Here we have 8 crystals of space group Amm2. Their Debye temperature, Young's modulus and minimum optical phonon frequency were computed with PBE, using the unnamed plane-wave code.

```
crystal     elastic Debye temperature (K)  Young's modulus (GPa)  min. optical phonon at Γ (cm⁻¹)
MgZr4ZnO10                         472.60                    142                            38.15
Al4SbAs2P                          374.27                     94                            57.16
VW2N3                              611.49                    512                           107.04
Ca2NbBiO6                          228.87                     36                            64.02
Al4SbAsP2                          402.92                     99                            59.35
VFeB2                              890.69                    461                           256.91
Sr2ZrTiO6                          447.95                    136                            67.11
MgZnSi4O10                         714.66                    210                           118.27
```

The Young's modulus and the Debye temperature move in the same direction for most of these crystals, with a higher Young's modulus generally meaning a higher Debye temperature. Look at VW2N3 and VFeB2 to see that the rule is not strict: VW2N3 has a higher Young's modulus (512 GPa against 461 GPa), but a lower Debye temperature (611.49 K against 890.69 K). For the Debye temperature, the extremes are VFeB2 (890.69 K) and Ca2NbBiO6 (228.87 K). Keep in mind that some of these crystals exist only on paper, and calculations like these cannot show whether all of them can be made.